# Calculated surface energy and mean nearest-neighbour distance for films with (110) faces

We calculated surface energy and mean nearest-neighbour distance for 6 films with (110) faces. The method was MEAM, and the program was LAMMPS.

| crystal | crystal structure | film | surface energy (J/m²) | mean nearest-neighbour distance (Å) |
|---|---|---|---|---|
| CoCu2(110) | fluorite | 3.9 Å | 0.82 | 2.38 |
| AlCo(110) | CsCl type | 6.0 Å | 1.76 | 2.40 |
| Nb(110) | bcc | 18.5 Å | 2.27 | 2.76 |
| FeCo(110) | CsCl type | 12.1 Å | 2.47 | 2.45 |
| W(110) | bcc | 4.5 Å | 3.34 | 2.64 |
| NiCu(110) | C2/m | 7.1 Å | 1.76 | 2.45 |

Sorting by the mean nearest-neighbour distance roughly sorts the crystals by the surface energy as well, in the same direction. Nb(110) and FeCo(110) go against the tendency. The mean nearest-neighbour distance is larger for Nb(110), at 2.76 Å against 2.45 Å. Its surface energy is still lower, at 2.27 J/m² against 2.47 J/m².